For 10 point defects in crystals that contain boron we calculated the defect formation energy and maximum shift of a host atom with PET-OMat-S, using UPET 0.3.1, and the results are collected in the table below.

| crystal | crystal structure | defect | defect formation energy (eV) | max. shift of a host atom (Å) |
|---|---|---|---|---|
| B3SbP2 | P3m1 | Sb interstitial, cell of 25 atoms | 7.3 | 2.0 |
| ZrWBC | R3m | W interstitial, cell of 29 atoms | 7.8 | 1.8 |
| BP | wurtzite | P interstitial, cell of 37 atoms | 8.1 | 1.1 |
| Ga2BP3 | Cc | P vacancy (site 3 of 3), cell of 35 atoms | 3.3 | 0.5 |
| AlMoB | Cmcm | Al vacancy, cell of 29 atoms | 1.3 | 0.2 |
| Ni23B6 | Fm-3m | Ni interstitial, cell of 30 atoms | 1.6 | 0.1 |
| FeCoB2 | Pmn2_1 | Fe vacancy, cell of 31 atoms | 1.6 | 0.1 |
| MoB4 | Immm | H interstitial, cell of 41 atoms | 1.3 | 0.1 |
| Mo3B2 | P4/mbm | H interstitial, cell of 31 atoms | 0.8 | 0.1 |
| BaB6 | Pm-3m | Ba vacancy, cell of 27 atoms | 2.0 | 0.0 |

The defect formation energy and the maximum shift of a host atom broadly rise together: a higher defect formation energy usually comes with a larger maximum shift of a host atom. The Ba vacancy in BaB6 and the Al vacancy in AlMoB go against this tendency: with a defect formation energy of 2.0 eV, the Ba vacancy in BaB6 exceeds the Al vacancy in AlMoB (1.3 eV) in this respect, yet its maximum shift of a host atom, 0.0 Å, is smaller than that of the Al vacancy in AlMoB, 0.2 Å.

The same holds for the P interstitial in BP relative to the Sb interstitial in B3SbP2, where the defect formation energy is higher for the P interstitial in BP (8.1 eV versus 7.3 eV) while the maximum shift of a host atom is smaller for the P interstitial in BP, at 1.1 Å against 2.0 Å. For the 3 crystals that contain phosphorus, the mean maximum shift of a host atom comes to 1.2 Å, and for the rest it comes to 0.3 Å. The defect energies refer to neutral defects, with atoms exchanged with the pure elements.